Crystals that contain palladium and their calculated maximum atomic spin moment and degree of spin polarisation near the Fermi level

The following table reports calculated values of the maximum atomic spin moment and degree of spin polarisation near the Fermi level for 15 crystals that contain palladium, obtained at the PBE level in FLEUR MaX-R8.1. The crystal structures used here had previously been relaxed with PBEsol.

| crystal | structure | max. spin moment of an atom (μB) | degree of spin polarisation (%) |
|---|---|---|---|
| Ni2PdPt | C2/m | 0.8 | 68.6 |
| NiPd | WC type | 0.8 | 82.7 |
| Co6Pd | C2/m | 1.8 | 73.2 |
| Co2Ni2Pd | R-3m | 1.8 | 72.6 |
| ZnCo3Au3Pd | P4mm | 1.9 | 72.1 |
| CoPd | CsCl type | 2.0 | 87.2 |
| Fe2CoPd | Pmmm | 2.7 | 69.5 |
| Fe2PdPt | P4/mmm | 2.9 | 48.8 |
| Fe3PdPt3 | R3 | 2.9 | 54.4 |
| FeCoNi3Pd3 | P-4m2 | 3.0 | 74.2 |
| AlFeNi3Pd3 | P-4m2 | 3.1 | 42.9 |
| FePd2Pt | F-43m | 3.2 | 18.1 |
| MnNi5PdPt | Pmmm | 3.3 | 39.1 |
| MnCoNiPd | Pmm2 | 3.3 | 41.3 |
| MnFe2Ni2Pd3 | Amm2 | 3.5 | 64.9 |

FePd2Pt has the lowest degree of spin polarisation near the Fermi level in the table, 18.1 %, whereas that of CoPd, 87.2 %, is the highest. In most of these crystals a higher degree of spin polarisation near the Fermi level is matched by a smaller maximum atomic spin moment, although this holds as a tendency rather than a rule. A counterexample is provided by FeCoNi3Pd3, whose degree of spin polarisation near the Fermi level is higher than that of Ni2PdPt (74.2 % against 68.6 %) while its maximum atomic spin moment is larger (3.0 μB against 0.8 μB). Likewise, MnFe2Ni2Pd3 has a higher degree of spin polarisation near the Fermi level than AlFeNi3Pd3, with 64.9 % against 42.9 %, but its maximum atomic spin moment of 3.5 μB is nonetheless larger than that of AlFeNi3Pd3, which is 3.1 μB. Although the degrees of spin polarisation near the Fermi level of Co6Pd (73.2 %) and FeCoNi3Pd3 (74.2 %) are almost equal, their maximum atomic spin moments differ markedly, at 1.8 μB and 3.0 μB. The 5 crystals that contain platinum have a mean degree of spin polarisation near the Fermi level of 45.8 %, compared with 68.1 % for the remainder.